The following table covers 6 sheets that contain cadmium. The effective electron mass and electron affinity given there were calculated in GPAW 26.7.0 with r2SCAN+D3(BJ).

```
crystal             form  electron mass (mₑ)  electron affinity (eV)
ZnCdBr2Cl2  single layer                0.41                     3.3
MgCd2Cl6        2 layers                0.44                     3.6
CdH2O2      single layer                0.45                     1.8
CdCl2           2 layers                0.42                     3.9
CdI2            4 layers                0.47                     3.8
Cd2I3Cl         3 layers                0.43                     4.2
```

Across these crystals, the effective electron mass and the electron affinity vary without any clear relation to each other. The effective electron mass ranges from 0.41 mₑ for ZnCdBr2Cl2 to 0.47 mₑ for CdI2.